**Calculated densities of states near the Fermi level of crystals of three elements**

This section collects densities of states near the Fermi level for 9 crystals of three elements. The values are results of HSE12s calculations carried out with the unnamed plane-wave code. These calculations start from structures that had previously been relaxed with r2SCAN. The mean atomic mass listed in the table is not a calculated result. It follows directly from the chemical formula.

<table>
<tr><th>crystal</th><th>DOS within 0.2 eV of the Fermi level (states/eV per atom)</th><th>mean atomic mass (u)</th></tr>
<tr><td>AgPtMo2 (Pmm2)</td><td>0.459</td><td>123.7</td></tr>
<tr><td>CuPtMo2 (Pmm2)</td><td>0.441</td><td>112.6</td></tr>
<tr><td>InCuSn2 (P4/mmm)</td><td>0.327</td><td>103.9</td></tr>
<tr><td>PtSnSb (Pmn2_1)</td><td>0.279</td><td>145.2</td></tr>
<tr><td>CaPt6B2 (P6/mmm)</td><td>0.224</td><td>136.9</td></tr>
<tr><td>Hf3CN2 (Immm)</td><td>0.209</td><td>95.9</td></tr>
<tr><td>InCuPd2 (P4/mmm)</td><td>0.163</td><td>97.8</td></tr>
<tr><td>Hf3C2N (P-3m1)</td><td>0.127</td><td>95.6</td></tr>
<tr><td>Y4HfN5 (I4/m)</td><td>0.124</td><td>60.4</td></tr>
</table>

When the crystals are compared pairwise, the one with the higher mean atomic mass mostly has the higher density of states near the Fermi level too. Not every pair follows the rule. For PtSnSb the mean atomic mass is 145.2 u and for AgPtMo2 it is 123.7 u, yet the density of states near the Fermi level of PtSnSb (0.279 states/eV per atom) is lower than that of AgPtMo2 (0.459 states/eV per atom). The 3 crystals that contain nitrogen have a mean density of states near the Fermi level of 0.153 states/eV per atom, the others one of 0.316 states/eV per atom.